### Point defects in crystals that contain phosphorus: outward shift of the neighbours and maximum shift of a host atom

The table lists the outward shift of the neighbours and maximum shift of a host atom of 12 point defects in crystals that contain phosphorus, all calculated with SevenNet-l3i5 in SevenNet 0.13.0.

```json
[
  {"crystal": "MnFeP2", "crystal structure": "Pmn2_1", "defect": "P-on-Mn antisite, cell of 32 atoms", "mean outward shift of neighbours (Å)": 0.106, "max. shift of a host atom (Å)": 0.27},
  {"crystal": "AlIn2P3", "crystal structure": "P3m1", "defect": "P vacancy (next to 3 Al and 1 In), cell of 23 atoms", "mean outward shift of neighbours (Å)": -0.167, "max. shift of a host atom (Å)": 1.09},
  {"crystal": "Al2InP3", "crystal structure": "P3m1", "defect": "Al-on-P antisite (next to 1 Al and 3 In), cell of 24 atoms", "mean outward shift of neighbours (Å)": 0.124, "max. shift of a host atom (Å)": 0.41},
  {"crystal": "B6P", "crystal structure": "R-3m", "defect": "B vacancy (next to 6 B), cell of 27 atoms", "mean outward shift of neighbours (Å)": 0.032, "max. shift of a host atom (Å)": 0.16},
  {"crystal": "Ni2P", "crystal structure": "P-62m", "defect": "P-on-Ni antisite (11-fold site), cell of 27 atoms", "mean outward shift of neighbours (Å)": 0.045, "max. shift of a host atom (Å)": 0.39},
  {"crystal": "AlGaSbP", "crystal structure": "R3m", "defect": "Sb-on-Ga antisite, cell of 28 atoms", "mean outward shift of neighbours (Å)": 0.208, "max. shift of a host atom (Å)": 0.27},
  {"crystal": "GaIn3P4", "crystal structure": "P-43m", "defect": "In-on-Ga antisite, cell of 32 atoms", "mean outward shift of neighbours (Å)": 0.136, "max. shift of a host atom (Å)": 0.14},
  {"crystal": "Ga6As5P", "crystal structure": "P3m1", "defect": "As vacancy (site 1 of 5), cell of 35 atoms", "mean outward shift of neighbours (Å)": 0.019, "max. shift of a host atom (Å)": 0.03},
  {"crystal": "In4SbP3", "crystal structure": "P-43m", "defect": "Sb-on-P antisite, cell of 32 atoms", "mean outward shift of neighbours (Å)": 0.192, "max. shift of a host atom (Å)": 0.19},
  {"crystal": "CaCo2P2", "crystal structure": "I4/mmm", "defect": "Ca vacancy, cell of 24 atoms", "mean outward shift of neighbours (Å)": -0.003, "max. shift of a host atom (Å)": 0.02},
  {"crystal": "Al3AsP2", "crystal structure": "P3m1", "defect": "Al-on-P antisite (site 1 of 2), cell of 24 atoms", "mean outward shift of neighbours (Å)": 0.162, "max. shift of a host atom (Å)": 0.21},
  {"crystal": "ScP", "crystal structure": "rock salt", "defect": "P vacancy, cell of 31 atoms", "mean outward shift of neighbours (Å)": 0.119, "max. shift of a host atom (Å)": 0.12}
]
```

Of all entries, the P vacancy in AlIn2P3 shows the largest maximum shift of a host atom (1.09 Å), while the Ca vacancy in CaCo2P2 shows the smallest maximum shift of a host atom (0.02 Å). In this table, the outward shift of the neighbours and the maximum shift of a host atom show no clear relation. If we take the 4 crystals that contain aluminium, their maximum shift of a host atom averages 0.49 Å. The rest average 0.17 Å.